This table shows the mean nearest-neighbour distance, maximum zone-centre phonon frequency without LO shift, formation energy and minimum optical phonon frequency of 15 crystals of space group Pmm2. None of the values is measured: all were calculated in MACE with MACE-MPA-0.

| crystal | mean nearest-neighbour distance (Å) | max. phonon at Γ, no LO shift (cm⁻¹) | formation energy (eV/atom) | min. optical phonon at Γ (cm⁻¹) |
|---|---|---|---|---|
| SrCaPI | 2.889 | 285.46 | -1.1975 | 50.5 |
| Hf2TiTaSi4 | 2.649 | 372.43 | -0.3995 | -57.2 |
| ZrHfTi2Si4 | 2.630 | 350.06 | -0.5326 | 67.7 |
| Hf2Ti5NbSi8 | 2.611 | 369.32 | -0.4859 | -64.4 |
| TaCd2SbAs4 | 2.595 | 211.58 | 0.0406 | 32.4 |
| ZrSiGe2 | 2.534 | 304.31 | 0.1784 | -70.1 |
| TaWMo2P4 | 2.443 | 307.11 | -0.6292 | 81.3 |
| Ta2SiC | 2.359 | 385.66 | -0.1782 | 74.5 |
| Ba2SrHf3O9 | 2.254 | 784.62 | -3.5255 | 14.4 |
| KLaSn2O6 | 2.208 | 704.49 | -2.2705 | 48.6 |
| SrZr2SnO6 | 2.151 | 700.57 | -2.9688 | 54.6 |
| HfTa3Cr2N6 | 2.143 | 538.70 | -0.9361 | -53.3 |
| Ba2HgGeO5 | 2.139 | 737.93 | -1.8175 | -292.7 |
| LiNb2AlO6 | 1.905 | 885.28 | -2.5097 | -145.3 |
| LiAgSiO3 | 1.790 | 1068.24 | -1.9545 | 44.5 |

If we compare the maximum zone-centre phonon frequency without LO shift with the mean nearest-neighbour distance, we see a general tendency for a higher maximum zone-centre phonon frequency without LO shift to come with a smaller mean nearest-neighbour distance. We should not read too much into this tendency. For Hf2TiTaSi4 the maximum zone-centre phonon frequency without LO shift is 372.43 cm⁻¹ and for ZrSiGe2 it is 304.31 cm⁻¹, so Hf2TiTaSi4 has the higher maximum zone-centre phonon frequency without LO shift. Its mean nearest-neighbour distance, however, is larger, at 2.649 Å against 2.534 Å. The mean nearest-neighbour distance of SrCaPI, 2.889 Å, is the largest in the table, while that of LiAgSiO3, 1.790 Å, is the smallest. When reading the phonon frequencies in the table, keep in mind that a negative number marks an imaginary frequency. A structure with an imaginary frequency is not stable in that form.